The table gives the maximum zone-centre phonon frequency without LO shift, mean nearest-neighbour distance and minimum optical phonon frequency of 18 crystals that contain nitrogen, all of which I computed at the PET-OMat-S level using UPET.

<table>
<tr><th>crystal</th><th>max. phonon at Γ, no LO shift (cm⁻¹)</th><th>mean nearest-neighbour distance (Å)</th><th>min. optical phonon at Γ (cm⁻¹)</th></tr>
<tr><td>Ga2PN (P3m1)</td><td>531.5</td><td>2.0913</td><td>90.90</td></tr>
<tr><td>TaNb3N4 (P-6m2)</td><td>639.0</td><td>2.2216</td><td>107.27</td></tr>
<tr><td>ZnCo3N (Pm-3m)</td><td>584.2</td><td>2.0271</td><td>167.84</td></tr>
<tr><td>Ta2Nb3N5 (C2/m)</td><td>590.0</td><td>2.1674</td><td>-151.38</td></tr>
<tr><td>HfMo2N (Cmmm)</td><td>549.6</td><td>2.1452</td><td>90.23</td></tr>
<tr><td>HfVRuN3 (P3m1)</td><td>545.0</td><td>2.1199</td><td>-64.99</td></tr>
<tr><td>TaCr5N6 (P-6m2)</td><td>654.6</td><td>2.0492</td><td>73.20</td></tr>
<tr><td>YAlB2N4 (P3m1)</td><td>1164.6</td><td>1.7202</td><td>-66.35</td></tr>
<tr><td>Li6SbN (P-6m2)</td><td>569.0</td><td>2.2535</td><td>-204.56</td></tr>
<tr><td>Al5W2N7 (P-6m2)</td><td>716.6</td><td>2.0946</td><td>-185.98</td></tr>
<tr><td>Mg2NCl (R-3m)</td><td>460.4</td><td>2.3162</td><td>79.56</td></tr>
<tr><td>Sc3InN (Pm-3m)</td><td>465.6</td><td>2.4216</td><td>146.55</td></tr>
<tr><td>MgSiN2 (Pna2_1)</td><td>932.8</td><td>1.8354</td><td>212.88</td></tr>
<tr><td>ZrHf2Cr2N5 (I4/mmm)</td><td>611.6</td><td>2.0947</td><td>-70.22</td></tr>
<tr><td>Ti7CN6 (R-3m)</td><td>666.9</td><td>2.1280</td><td>101.81</td></tr>
<tr><td>MgBe2N2 (P-3m1)</td><td>793.4</td><td>1.8630</td><td>311.97</td></tr>
<tr><td>TaMo5N6 (P-6m2)</td><td>578.6</td><td>2.1890</td><td>59.13</td></tr>
<tr><td>Sr2GaPN4 (P4mm)</td><td>973.6</td><td>2.0217</td><td>-339.64</td></tr>
</table>

The minimum optical phonon frequency ranges from -339.64 cm⁻¹ for Sr2GaPN4 to 311.97 cm⁻¹ for MgBe2N2. No consistent trend links the mean nearest-neighbour distance to the minimum optical phonon frequency among these crystals. I find a mean minimum optical phonon frequency of 201.47 cm⁻¹ for the 3 crystals that contain magnesium, and of -16.41 cm⁻¹ for all others. I find a similar mean nearest-neighbour distance for TaCr5N6 and Sr2GaPN4, 2.0492 Å against 2.0217 Å, while the minimum optical phonon frequency separates them clearly, 73.20 cm⁻¹ against -339.64 cm⁻¹.

In the phonon frequencies I list in this table, a negative value stands for an imaginary frequency, which indicates that the structure is not stable in this form.